**The work function and density of states near the Fermi level of films with (110) faces**

Calculations with PBE in VASP 6.6.1 yield the work function and density of states near the Fermi level for 8 films with (110) faces. These values make up the table. The structures used here come from an earlier relaxation with PBEsol.

```
crystal        crystal structure                    film  work function (eV)  DOS within 0.2 eV of the Fermi level (states/eV per atom)
Na2HgSn(110)               F-43m                   7.6 Å               2.529                                                       0.32
TiAlCoIr(110)                  –  8 Å, Ti at the surface               4.636                                                       0.79
NbFeCoSi(110)              F-43m                   6.2 Å               4.290                                                       0.86
ScNbGa2(110)              P4/mmm                   6.1 Å               3.840                                                       0.94
FeCoNi2(110)                Pmmm                   6.0 Å               5.053                                                       0.95
TaVRu2(110)               P4/mmm                   6.2 Å               4.661                                                       1.04
Fe(110)                      bcc                   5.9 Å               4.876                                                       1.09
V(110)                       bcc                  12.6 Å               4.764                                                       1.63
```

The density of states near the Fermi level ranges from 0.32 states/eV per atom for Na2HgSn(110) to 1.63 states/eV per atom for V(110). Crystals with a higher density of states near the Fermi level tend to have a larger work function as well. One exception is ScNbGa2(110). Its density of states near the Fermi level of 0.94 states/eV per atom exceeds the 0.79 states/eV per atom of TiAlCoIr(110), but its work function (3.840 eV) is smaller than that of TiAlCoIr(110) (4.636 eV).